Using PBEsol as implemented in SIESTA, we obtain the densities of states near the Fermi level of 10 crystals that contain copper, shown in the table. The mean atomic mass is fixed by the formula and needs no calculation.

```
crystal	structure	DOS within 0.2 eV of the Fermi level (states/eV per atom)	mean atomic mass (u)
In3Cu3Ag4	Amm2	0.28	96.66
Cu3Pt	C2/m	0.35	96.43
SrCuSb	P6_3/mmc	0.14	90.98
In3Cu4Sn	Pmm2	0.31	89.67
Ba2NiCu2Se2O2	I4/mmm	0.53	72.27
Ni3Cu4	I4/mmm	0.91	61.47
MgZnCu	Imma	0.23	51.08
Al6Cu2Ru	I4/mmm	0.39	43.34
Li2AlCuAs2	R3m	0.06	42.38
CuO	wurtzite	1.09	39.77
```

The density of states near the Fermi level ranges from 0.06 states/eV per atom for Li2AlCuAs2 to 1.09 states/eV per atom for CuO. The density of states near the Fermi level and the mean atomic mass show no clear relation in this table.